# Notes on crystals of space group I-42d that contain tellurium: lattice parameter c, density and band gap

Below are 16 crystals of space group I-42d that contain tellurium. For each, the lattice parameter c, density and band gap were calculated with r2SCAN, using GPAW.

```
crystal	c (Å)	density (g/cm³)	band gap (eV)
Hg2TeS	12.501	7.599	0.00
GaAuTe2	12.260	7.226	0.00
TlCuTe2	12.633	6.946	0.00
AlAuTe2	12.239	6.630	0.76
GaAgTe2	12.110	5.888	0.76
Cu2TeS	10.988	5.720	0.00
ZnCdTe2	12.534	5.718	1.45
Ga2SnTe	12.471	5.375	0.35
AlAgTe2	12.096	5.288	1.69
LiInTe2	12.638	4.698	1.92
LiGaTe2	11.801	4.587	2.11
NaGaTe2	10.518	4.291	2.00
KGaTe2	9.369	4.174	1.85
LiAlTe2	11.814	3.967	2.79
NaAlTe2	10.592	3.744	2.86
Mg2TeS	12.009	3.123	3.13
```

On the whole, the density is lower where the band gap is larger. This is a tendency, not a law. Not every pair follows this. AlAuTe2 has a band gap of 0.76 eV, and Cu2TeS one of 0.00 eV. The density of AlAuTe2 is higher, however, at 6.630 g/cm³ compared with 5.720 g/cm³.